Each row is one of 10 crystals that contain selenium. The columns give the density and minimum direct gap. These were calculated in Quantum ESPRESSO with PBE.

```
crystal               density (g/cm³)  minimum direct gap (eV)
SiSnSe4 (I-4)                   4.151                    1.649
HfTiSe4 (P2_1/m)                6.733                    0.351
MgZn4Se4S (R3m)                 4.490                    1.349
Na2Se (antifluorite)            2.573                    2.000
Zn4CdSe5 (R3m)                  5.180                    0.757
LiCoSe2 (R-3m)                  5.450                    0.659
Ba2TaBiSe6 (Fm-3m)              6.097                    0.651
BaSe (rock salt)                4.851                    2.204
Cs2Se (P6_3/mmc)                4.385                    1.873
Mg3Zn3TeSe3S2 (P31m)            3.862                    1.623
```

The minimum direct gap and the density tend to move in opposite directions. A larger minimum direct gap mostly goes with a lower density. The tendency does not hold for BaSe and Mg3Zn3TeSe3S2. The minimum direct gap of BaSe is larger (2.204 eV, against 1.623 eV for Mg3Zn3TeSe3S2). Its density is higher (4.851 g/cm³, against 3.862 g/cm³). The largest value of the minimum direct gap is 2.204 eV, for BaSe. The smallest is 0.351 eV, for HfTiSe4.